I calculated the basal-plane Drude plasma energy and elastic constant C13 of 10 crystals of space group P4mm with PBEsol, using the unnamed plane-wave code, and the table lists the results. Unlike the other columns, the mean atomic mass comes from the formula and not from any calculation.

```
crystal    basal-plane Drude plasma energy (eV)  mean atomic mass (u)  C13 (GPa)
PtRhRu2                                    8.70                125.03     216.99
HfTaNbRu3                                  4.39                125.93     201.98
NbAlRhRu                                   5.02                 80.97     192.38
TiTaNbRu3                                  4.79                104.16     187.67
ZrTaNbRu3                                  4.73                111.38     177.85
TaAlNiIr                                   5.62                114.71     174.78
NbCuRhRu                                   4.31                 90.11     166.94
TaAlNiCu                                   6.64                 82.54     153.91
TiTaAlRu                                   4.72                 89.22     132.70
TiCoCu2                                    4.07                 58.47     127.08
```

Of the crystals listed, PtRhRu2 has the highest elastic constant C13, 216.99 GPa, and TiCoCu2 the lowest, 127.08 GPa. Where one crystal has a higher mean atomic mass than another, its elastic constant C13 is usually higher too. The elastic constant C13 of TaAlNiIr is lower than that of NbAlRhRu (174.78 GPa against 192.38 GPa), even though TaAlNiIr has the higher mean atomic mass (114.71 u against 80.97 u).